## Crystals of four elements: band gaps

Calculated band gaps of 9 crystals of four elements (PBEsol, Elk). The formula alone gives the mean atomic mass. It is not a calculated result.

```
crystal      structure  mean atomic mass (u)  band gap (eV)
BaZr2PbO6       P4/mmm                 62.30          3.314
ScAl2InO6        P-3m1                 30.97          2.905
Mg2Zn3CdSe6       P3m1                 69.25          1.060
TaVWC3            P3m1                 75.29          0.000
KAgSb2S4            C2                 64.84          0.647
AlGaInSb3         P3m1                 96.13          0.000
AlIn2AsP2           Cm                 65.58          0.867
AlInSbP           Pmm2                 73.63          0.262
NbVAsP            Imm2                 62.44          0.000
```

A larger band gap tends to go with a lower mean atomic mass, with some exceptions. The trend does not hold for Mg2Zn3CdSe6 and NbVAsP. Mg2Zn3CdSe6 has the larger band gap, 1.060 eV against 0.000 eV, but its mean atomic mass is higher, 69.25 u against 62.44 u.